**Density and volume per atom for a set of crystals of space group Cmmm**

The table below lists the density and volume per atom of 11 crystals of space group Cmmm, all calculated at the PBE level with VASP.

| crystal | density (g/cm³) | volume per atom (Å³) |
|---|---|---|
| PdWSi5 | 6.82 | 15.0 |
| In3P | 6.39 | 24.4 |
| TaCl2F | 6.04 | 18.6 |
| ScAs4 | 5.28 | 21.7 |
| NbSiO4 | 5.18 | 9.9 |
| Ga2SiS | 4.53 | 18.3 |
| Ge5F | 4.33 | 24.4 |
| SiGe2C2 | 3.57 | 18.4 |
| Mg4Cd | 2.84 | 24.5 |
| C4N | 2.15 | 9.6 |
| Li3Si2N | 1.58 | 15.9 |

The volume per atom is largest for Mg4Cd, with 24.5 Å³, and smallest for C4N, with 9.6 Å³. Knowing the volume per atom of a crystal in this set would tell one little about its density. Density equals the mean atomic mass over the volume per atom. When these are expressed in u and Å³ respectively, multiplication by 1.6605 converts the result to g/cm³. For the other crystals the mean volume per atom is 20.5 Å³, while for the 5 that contain silicon it is 15.5 Å³.